# Films that contain cobalt: surface energy, density of states near the Fermi level and maximum atomic spin moment

For 10 films that contain cobalt, the table gives the surface energy, density of states near the Fermi level and maximum atomic spin moment as calculated with PBEsol. The calculations were run in Quantum ESPRESSO.

```
crystal        crystal structure    film  surface energy (J/m²)  DOS within 0.2 eV of the Fermi level (states/eV per atom)  max. spin moment of an atom (μB)
SrCo2P2(101)              I4/mmm  10.6 Å                   1.31                                                      0.622                              0.00
MnCoSi(100)                 Pnma  11.2 Å                   2.57                                                      0.646                              3.27
Fe3Co2Ni(110)             P4/mmm   8.0 Å                   2.38                                                      0.715                              2.91
FeCo(001)                   Imma  11.9 Å                   2.61                                                      0.755                              2.84
CoCu(11-20)                 R-3m   6.1 Å                   2.34                                                      0.955                              1.85
CoCuAg2(100)                Ama2   6.5 Å                   1.29                                                      1.122                              1.74
CoIr2(0001)            CdI2 type  12.7 Å                   2.24                                                      1.284                              1.70
CoRh(11-20)                 R-3m   5.2 Å                   2.66                                                      1.305                              2.08
CoNi2(100)                  C2/m  12.0 Å                   2.51                                                      1.333                              1.88
Co4SiGe(010)              P2_1/m   3.7 Å                   2.23                                                      1.407                              1.50
```

Of all the crystals here, CoRh(11-20) has the highest surface energy (2.66 J/m²), while CoCuAg2(100) has the lowest (1.29 J/m²). There is a general tendency for the surface energy and the maximum atomic spin moment to rise together, though not in every case. CoRh(11-20) and MnCoSi(100) go against this. The surface energy of CoRh(11-20) is higher (2.66 J/m² against 2.57 J/m²), but its maximum atomic spin moment is smaller than that of MnCoSi(100) (2.08 μB against 3.27 μB). The same happens with Co4SiGe(010) and CoCuAg2(100). Although Co4SiGe(010) has a higher surface energy than CoCuAg2(100) (2.23 J/m² versus 1.29 J/m²), it has a maximum atomic spin moment of 1.50 μB, which is smaller than the 1.74 μB found for CoCuAg2(100). With surface energies of 1.31 J/m² and 1.29 J/m², SrCo2P2(101) and CoCuAg2(100) hardly differ in this respect. In maximum atomic spin moment, though, they are clearly apart: 0.00 μB for SrCo2P2(101) and 1.74 μB for CoCuAg2(100).